Computed band gap and net spin moment per atom across films with (001) faces

Calculated band gap and net spin moment per atom are given for 9 films with (001) faces, using HSE06 as implemented in VASP 6.6.1. All structures had previously been relaxed at the PBEsol level.

| crystal | crystal structure | film | band gap (eV) | net moment per atom (μB) |
|---|---|---|---|---|
| SrNiO2(001) | Cmcm | 7.4 Å | 2.603 | 0.2 |
| NiWO4(001) | P2/c | 4.9 Å | 3.793 | 0.3 |
| RbFeS2(001) | C2/c | 4.8 Å | 0.685 | 0.8 |
| CrGeTe2(001) | Pnnm | 8.1 Å | 0.000 | 1.0 |
| YMnS2(001) | – | 11 Å, Mn at the surface | 0.000 | 1.1 |
| GdY2P3(001) | – | 8 Å, Y at the surface | 0.000 | 1.2 |
| EuPb2S3(001) | – | 9 Å, Pb at the surface | 0.889 | 1.2 |
| MnTe2(001) | Pa-3 | 6.3 Å | 0.000 | 1.2 |
| GdP(001) | – | 8 Å, Gd at the surface | 0.000 | 3.5 |

The largest net spin moment per atom in the table belongs to GdP(001) (3.5 μB), the smallest to SrNiO2(001) (0.2 μB). In general, net spin moment per atom falls as band gap rises in this set. This does not hold for EuPb2S3(001) and CrGeTe2(001): EuPb2S3(001) has the larger band gap (0.889 eV against 0.000 eV), but its net spin moment per atom is larger (1.2 μB against 1.0 μB).